We calculate the maximum shift of a host atom and defect formation energy of 17 point defects in crystals that contain germanium with PBEsol, using GPAW, and collect the results in the table below.

| crystal | crystal structure | defect | max. shift of a host atom (Å) | defect formation energy (eV) |
|---|---|---|---|---|
| Si4Ge3Sn | Cm | Sn vacancy, cell of 31 atoms | 0.58 | 2.305 |
| SrGe2 | CdI2 type | Sr interstitial, cell of 28 atoms | 1.56 | 4.707 |
| Ge2Se3S | – | Se vacancy (site 1 of 3), sheet, cell of 35 atoms | 0.29 | 0.205 |
| SiGe2 | F222 | Si-on-Ge antisite (next to 2 Ge and 2 Si), −1% biaxial strain in the (110) plane, cell of 30 atoms | 0.04 | 0.015 |
| SiGe3 | P2_1/m | Ge vacancy (site 1 of 3), +2% biaxial strain in the (001) plane, cell of 31 atoms | 0.68 | 2.574 |
| Si3Ge | Cm | Si vacancy (site 6 of 9), cell of 23 atoms | 0.83 | 2.872 |
| ZnGeN2 | R3m | O interstitial, −0.8% biaxial strain in the (0001) plane, cell of 29 atoms | 0.57 | 1.079 |
| SiGe5N8 | F-43m | N vacancy (next to 3 Ge and 1 Si), cell of 27 atoms | 0.07 | 3.408 |
| Ge | I4_1/amd | F interstitial, +1% biaxial strain in the (001) plane, cell of 33 atoms | 0.04 | −1.829 |
| BeGeAsP | R3m | As vacancy, cell of 27 atoms | 0.41 | 1.845 |
| Mg2SiGeN4 | Pc | Ge-on-Mg antisite (site 2 of 2), cell of 32 atoms | 0.46 | 4.121 |
| Si7Ge | C2/m | Ge-on-Si antisite (site 1 of 7), cell of 32 atoms | 0.04 | 0.060 |
| SiGe4Sn | Cm | Sn-on-Ge antisite (site 8 of 8), cell of 36 atoms | 0.14 | 0.137 |
| Si2GeC | R3m | C-on-Ge antisite, cell of 28 atoms | 0.41 | −0.522 |
| SiGe | I-4m2 | Si-on-Ge antisite (next to 2 Ge and 2 Si), −0.8% biaxial strain in the (001) plane, cell of 30 atoms | 0.04 | −0.060 |
| Si4GeSn3 | R3m | Sn-on-Si antisite (site 4 of 4), cell of 32 atoms | 0.20 | 0.155 |
| Si7Ge3 | Imm2 | Si-on-Ge antisite (site 1 of 2), cell of 30 atoms | 0.04 | 0.011 |

The table shows a tendency for defect formation energy and maximum shift of a host atom to rise together. One departure is seen for the N vacancy in SiGe5N8, whose defect formation energy of 3.408 eV is higher than the 1.079 eV of the O interstitial in ZnGeN2, while its maximum shift of a host atom of 0.07 Å is smaller than the 0.57 Å of the O interstitial in ZnGeN2. Defect energies on this page are for neutral defects, with atoms exchanged with the pure elements.